Table of work function and density of states near the Fermi level for films with (010) faces

The table lists work function and density of states near the Fermi level for 11 films with (010) faces, calculated with AM05 in SIESTA 5.4.2. Prior to these calculations, all structures were relaxed with PBE.

```json
[
  {"crystal": "TiTa2W2Mo(010)", "crystal structure": "–", "film": "14 Å, Ti at the surface", "work function (eV)": 4.23, "DOS within 0.2 eV of the Fermi level (states/eV per atom)": 1.114},
  {"crystal": "Ta2RuW2Mo(010)", "crystal structure": "–", "film": "14 Å, Ru at the surface", "work function (eV)": 4.25, "DOS within 0.2 eV of the Fermi level (states/eV per atom)": 0.648},
  {"crystal": "WMoSi4(010)", "crystal structure": "Cmmm", "film": "7.9 Å", "work function (eV)": 4.31, "DOS within 0.2 eV of the Fermi level (states/eV per atom)": 0.503},
  {"crystal": "Ti2AlSi(010)", "crystal structure": "–", "film": "7 Å, Al at the surface", "work function (eV)": 3.93, "DOS within 0.2 eV of the Fermi level (states/eV per atom)": 0.908},
  {"crystal": "TaWMo(010)", "crystal structure": "–", "film": "14 Å, Mo at the surface", "work function (eV)": 4.35, "DOS within 0.2 eV of the Fermi level (states/eV per atom)": 0.640},
  {"crystal": "TiSi(010)", "crystal structure": "Cmmm", "film": "6.3 Å", "work function (eV)": 3.28, "DOS within 0.2 eV of the Fermi level (states/eV per atom)": 0.752},
  {"crystal": "NiPdSi2(010)", "crystal structure": "Pmc2_1", "film": "11.9 Å", "work function (eV)": 4.21, "DOS within 0.2 eV of the Fermi level (states/eV per atom)": 0.462},
  {"crystal": "TiSi2(010)", "crystal structure": "Fddd", "film": "8.3 Å", "work function (eV)": 4.31, "DOS within 0.2 eV of the Fermi level (states/eV per atom)": 0.548},
  {"crystal": "AlNiCu(010)", "crystal structure": "Cm", "film": "5.5 Å", "work function (eV)": 4.06, "DOS within 0.2 eV of the Fermi level (states/eV per atom)": 0.534},
  {"crystal": "Ta2ReW2Mo(010)", "crystal structure": "–", "film": "14 Å, Re at the surface", "work function (eV)": 4.46, "DOS within 0.2 eV of the Fermi level (states/eV per atom)": 0.570},
  {"crystal": "CrFeTe2(010)", "crystal structure": "Imm2", "film": "11.4 Å", "work function (eV)": 4.35, "DOS within 0.2 eV of the Fermi level (states/eV per atom)": 0.690}
]
```

Sorting the entries by work function does not produce any recognizable order in density of states near the Fermi level. The 4 crystals that contain titanium have a mean work function of 3.94 eV. The others have a mean of 4.28 eV.